## Crystals of three elements, density, elastic constant C13 and Debye temperature

The table lists the density, elastic constant C13 and Debye temperature of 19 crystals of three elements, calculated with GFN1-xTB in tblite.

```
crystal            density (g/cm³)  C13 (GPa)  elastic Debye temperature (K)
AlB3P4 (P-4m2)               2.692       78.8                         753.80
AgW3S3 (P6_3/m)             10.577       62.8                         213.43
Be4Te3Se (P-4m2)             5.069       58.6                         413.56
Si6SnPb (P-42m)              4.074       58.1                         301.68
AlIn5P6 (P-4m2)              4.255       57.2                         283.76
Al4As3P (P-4m2)              3.501       55.9                         350.69
In5AsP4 (I-4)                4.779       54.2                         241.55
Al2AsP (P-4m2)               3.094       54.1                         393.00
Al5As2P3 (I-4m2)             2.922       53.8                         409.76
In8AsP7 (R3)                 5.278       51.2                         260.01
In3As2P (I-4m2)              5.281       49.7                         198.60
Si2GeSn (P31m)               4.143       47.2                         317.52
Al5InP6 (P3m1)               2.698       40.6                         403.27
Ga2InP3 (P6_3mc)             4.094       39.9                         339.43
Ga2InAs3 (P3m1)              5.401       39.4                         239.29
Al3As2P (P3m1)               3.367       39.3                         363.22
Ga5BAs6 (P3m1)               5.052       36.4                         282.51
Ga2InAs3 (P6_3mc)            5.410       35.1                         245.14
Ga3AsP2 (P3m1)               4.170       34.5                         341.28
```

The elastic constant C13 ranges from 34.5 GPa for Ga3AsP2 to 78.8 GPa for AlB3P4. For these crystals, the Debye temperature gives no clear indication of the elastic constant C13. The 5 crystals that contain gallium have a mean elastic constant C13 of 37.1 GPa. The others have a mean of 54.4 GPa.